**The shear modulus, Debye temperature, elastic constant C11 and formation energy of crystals of three elements**

The table below lists the shear modulus, Debye temperature, elastic constant C11 and formation energy of 13 crystals of three elements, all calculated with PBEsol in VASP 6.6.1.

<table>
<tr><th>crystal</th><th>shear modulus (GPa)</th><th>elastic Debye temperature (K)</th><th>C11 (GPa)</th><th>formation energy (eV/atom)</th></tr>
<tr><td>Fe2Ni3Pt (P4/mmm)</td><td>95.43</td><td>423.54</td><td>404</td><td>-0.0311</td></tr>
<tr><td>AlCo2Ru (Heusler)</td><td>85.46</td><td>462.04</td><td>270</td><td>-0.1290</td></tr>
<tr><td>ZnGeN2 (P3m1)</td><td>80.12</td><td>537.93</td><td>273</td><td>-0.1405</td></tr>
<tr><td>NaHgSb (P6_3/mmc)</td><td>13.06</td><td>151.89</td><td>92</td><td>-0.2280</td></tr>
<tr><td>Ga2AsP (R3m)</td><td>48.09</td><td>377.89</td><td>149</td><td>-0.3511</td></tr>
<tr><td>AlGa3Se6 (R3)</td><td>24.29</td><td>252.65</td><td>122</td><td>-0.5121</td></tr>
<tr><td>Zn2TeS (P3m1)</td><td>26.91</td><td>265.99</td><td>97</td><td>-0.5261</td></tr>
<tr><td>ScCo2Si2 (I4/mmm)</td><td>96.60</td><td>586.90</td><td>270</td><td>-0.8585</td></tr>
<tr><td>Sc5InN6 (P-3m1)</td><td>143.20</td><td>772.59</td><td>419</td><td>-1.7018</td></tr>
<tr><td>LaAsO4 (I4_1/a)</td><td>51.77</td><td>421.11</td><td>212</td><td>-2.4578</td></tr>
<tr><td>YGaO3 (P3m1)</td><td>43.34</td><td>402.16</td><td>249</td><td>-2.6361</td></tr>
<tr><td>Zr3HfO8 (P-4m2)</td><td>75.00</td><td>481.31</td><td>380</td><td>-3.5674</td></tr>
<tr><td>SrCa2F6 (P-3m1)</td><td>38.12</td><td>442.95</td><td>130</td><td>-3.9539</td></tr>
</table>

Of the crystals listed, Fe2Ni3Pt has the highest formation energy (-0.0311 eV/atom) and SrCa2F6 the lowest (-3.9539 eV/atom). We find no clear pattern linking the formation energy to the Debye temperature in this set. The mean formation energy is -2.8871 eV/atom among the 3 crystals that contain oxygen and -0.8432 eV/atom among those that do not.